**Crystals of two elements: minimum direct gaps**

For 13 crystals of two elements, the minimum direct gaps were calculated with LDA+SOC using GPAW. The results are given below. Structural relaxation preceded these calculations and was carried out with PBE+D3(BJ). The mean atomic mass is not a calculated result but follows from the formula.

| crystal | structure | mean atomic mass (u) | minimum direct gap (eV) |
|---|---|---|---|
| CaCl2 | R-3m | 36.99 | 5.100 |
| BaCl2 | Pnma | 69.41 | 4.713 |
| BaCl2 | P-62m | 69.41 | 4.203 |
| CdCl2 | R-3m | 61.10 | 3.281 |
| SbBr3 | R-3 | 90.37 | 2.061 |
| MoS2 | P6_3/mmc | 53.36 | 1.654 |
| WS2 | R3m | 82.65 | 1.618 |
| HfS2 | CdI2 type | 80.87 | 1.540 |
| SbI3 | R-3 | 125.62 | 1.535 |
| GaS | R3m | 50.89 | 1.398 |
| ZrS2 | CdI2 type | 51.78 | 1.283 |
| GaSe | R3m | 74.35 | 0.550 |
| GaSe | P-6m2 | 74.35 | 0.543 |

Within this set, the minimum direct gap does not follow the mean atomic mass in any clear way. For the 4 crystals that contain chlorine, the mean minimum direct gap is 4.324 eV. For the remaining crystals it is 1.354 eV.